Calculated volume per atom and density of 10 crystals of space group Pm-3m. Method PBE, program VASP. Mean atomic mass comes from the formula alone.

```
crystal   volume per atom (Å³)  mean atomic mass (u)  density (g/cm³)
Ta4Rh                     21.6                 165.3            12.69
Cd2Te3                    35.9                 121.5             5.63
Rb3LuTe4                  40.7                 117.7             4.80
W2Ge3                     22.2                 117.1             8.75
Nb4Ga                     21.1                  88.3             6.94
Hf2F3                     16.4                  82.8             8.40
ZnO                       11.6                  40.7             5.82
Cu2H3                      7.5                  26.0             5.75
Na3OF                     17.1                  20.8             2.02
NaH8                       7.1                   3.5             0.81
```

Crystals with a higher mean atomic mass mostly have a larger volume per atom. Ta4Rh and Rb3LuTe4 go against this. Ta4Rh has the higher mean atomic mass (165.3 u against 117.7 u) but a smaller volume per atom (21.6 Å³ against 40.7 Å³). Volume per atom is largest for Rb3LuTe4 (40.7 Å³) and smallest for NaH8 (7.1 Å³). PBE generally yields volumes a little larger than measured ones, and densities correspondingly a little too low.